## Results for crystals that contain platinum: densities of states near the Fermi level

Listed here are densities of states near the Fermi level for 14 crystals that contain platinum. They were obtained from calculations with FLEUR at the PBE level. The input structures were relaxed with PBEsol prior to this work. Mean atomic masses follow from the formula of each crystal and are not results of the calculations.

| crystal | structure | DOS within 0.2 eV of the Fermi level (states/eV per atom) | mean atomic mass (u) |
|---|---|---|---|
| InPt | CsCl type | 0.37 | 154.9 |
| PtGe | Pnma | 0.24 | 133.9 |
| Ti2AuPt | P4/mmm | 1.21 | 121.9 |
| Co2PtGe6 | Immm | 0.32 | 83.2 |
| Ni3Pt | Cu3Au type | 1.58 | 92.8 |
| Pt7Sb | Fm-3m | 1.07 | 185.9 |
| PdPt4 | C2/m | 1.81 | 177.3 |
| Ni2Pt3 | P-3m1 | 1.83 | 140.5 |
| PtRu3 | P-6m2 | 0.80 | 124.6 |
| Ni2PtIrSi4 | Pm | 0.25 | 77.1 |
| TaPtSi | half-Heusler | 1.17 | 134.7 |
| V3Pt | Pm-3n | 1.35 | 87.0 |
| Ni3Pt | R-3m | 1.54 | 92.8 |
| Mn3Pt2W3 | P-6m2 | 0.94 | 138.3 |

In these data the mean atomic mass is not a useful indicator of the density of states near the Fermi level. The density of states near the Fermi level ranges from 0.24 states/eV per atom for PtGe to 1.83 states/eV per atom for Ni2Pt3. With almost equal mean atomic masses, 133.9 u for PtGe and 134.7 u for TaPtSi, the two crystals differ clearly in density of states near the Fermi level, at 0.24 states/eV per atom and 1.17 states/eV per atom.